Point defects in crystals that contain tellurium: gap between filled and empty levels and defect formation energy

The table below lists the gap between filled and empty levels and defect formation energy of 12 point defects in crystals that contain tellurium, calculated with PBE+D3(BJ) in GPAW.

```
crystal      crystal structure                                             defect  gap between filled and empty levels (eV)  defect formation energy (eV)
Mo2Te2SeS                 P3m1  Se-on-Te antisite (site 1 of 2), cell of 24 atoms                                      0.16                         −0.71
Ga2TeSe                  P-6m2                Se-on-Te antisite, cell of 32 atoms                                      0.19                         −0.57
BiSb3Te4Se2                R3m  Bi-on-Sb antisite (site 2 of 3), cell of 30 atoms                                      0.17                         −0.27
Sb4Te5Se                    Pm  Se-on-Te antisite (site 5 of 5), cell of 30 atoms                                      0.10                         −0.20
BiSb3Te5Se                 R3m  Se-on-Te antisite (site 2 of 5), cell of 30 atoms                                      0.05                         −0.15
Sb4Te3Se3                   Cm  Te-on-Sb antisite (site 2 of 4), cell of 30 atoms                                      0.00                          0.97
InTe                  P6_3/mmc                       Te vacancy, cell of 31 atoms                                      0.03                          2.20
Mo2TeSe2S               P2_1/m                       Te vacancy, cell of 23 atoms                                      0.17                          2.57
MoTeSe                   P-6m2        Mo vacancy (next to 6 Te), cell of 23 atoms                                      0.00                          3.01
W2TeSe3                   P3m1  Te-on-W antisite (next to 6 Se), cell of 24 atoms                                      0.00                          4.69
W2TeS3                    P3m1                  Te interstitial, cell of 25 atoms                                      0.00                          4.85
Mo4TeSe7                  P3m1  Te-on-Mo antisite (site 4 of 4), cell of 48 atoms                                      0.00                          5.09
```

In most cases, the crystal with the higher defect formation energy has the smaller gap between filled and empty levels. Compare the Te vacancy in Mo2TeSe2S and the Se-on-Te antisite in BiSb3Te5Se: the Te vacancy in Mo2TeSe2S has a higher defect formation energy, 2.57 eV against −0.15 eV, and still its gap between filled and empty levels of 0.17 eV is larger than the 0.05 eV of the Se-on-Te antisite in BiSb3Te5Se. Averaged over the 4 crystals that contain antimony, the defect formation energy is 0.09 eV. For the rest it is 2.64 eV.

Only neutral defects are considered, and any atom added or removed is exchanged with its pure element.